The table lists Fermi velocities for 8 crystals that contain bismuth, calculated with r2SCAN+D3(BJ) in VASP 6.6.1. Structures were relaxed beforehand with PBE+D3(BJ). Unlike the other columns, the mean atomic mass is fixed by the formula alone.

```
crystal             mean atomic mass (u)  mean Fermi velocity (×10⁵ m/s)
In2BiSb (P4mm)                     140.1                           7.013
BiSe (NiAs type)                   144.0                           8.320
BiSe (zinc blende)                 144.0                           6.485
BiSe (rock salt)                   144.0                          10.226
BiI (P6_3/mmc)                     167.9                           4.919
BiI (rock salt)                    167.9                          11.091
BiI (CsCl type)                    167.9                           8.360
SnPbBi2 (R3m)                      186.0                           3.513
```

The Fermi velocity is highest for BiI (rock salt) (11.091 ×10⁵ m/s) and lowest for SnPbBi2 (3.513 ×10⁵ m/s). No pattern connecting mean atomic mass and Fermi velocity emerges from this table.